**Density, bulk modulus and mean nearest-neighbour distance across crystals that contain magnesium**

For 9 crystals that contain magnesium, we calculated the density, bulk modulus and mean nearest-neighbour distance. The calculations used PBE+D4 and were carried out in CP2K.

| crystal | density (g/cm³) | bulk modulus (GPa) | mean nearest-neighbour distance (Å) |
|---|---|---|---|
| MgTe (NiAs type) | 4.80 | 49.3 | 2.972 |
| MgTe (rock salt) | 4.81 | 49.1 | 2.971 |
| Mg4Ag3Au (Im-3m) | 7.12 | 74.3 | 2.860 |
| Mg4AgAu3 (Im-3m) | 9.34 | 84.3 | 2.844 |
| Mg2PCl (P-6m2) | 2.06 | 47.7 | 2.608 |
| CaMgCl4 (C2/m) | 2.30 | 21.9 | 2.578 |
| MgCl2 (CdI2 type) | 2.37 | 24.7 | 2.536 |
| MgZnSe2 (R3m) | 4.16 | 53.4 | 2.493 |
| MgH2 (rutile) | 1.46 | 46.8 | 1.923 |

The mean nearest-neighbour distance and the density mostly move together. A larger mean nearest-neighbour distance usually comes with a higher density. The tendency does not hold for MgTe (NiAs type) and Mg4AgAu3. Of the two, MgTe (NiAs type) has the larger mean nearest-neighbour distance, at 2.972 Å compared with 2.844 Å. But its density of 4.80 g/cm³ is lower than the 9.34 g/cm³ of Mg4AgAu3. Mg2PCl and MgZnSe2 likewise do not fit. The mean nearest-neighbour distance of Mg2PCl (2.608 Å) is larger than that of MgZnSe2 (2.493 Å). The density of Mg2PCl (2.06 g/cm³) is nevertheless lower than that of MgZnSe2 (4.16 g/cm³). MgTe (NiAs type) has the largest mean nearest-neighbour distance in the table. The smallest belongs to MgH2.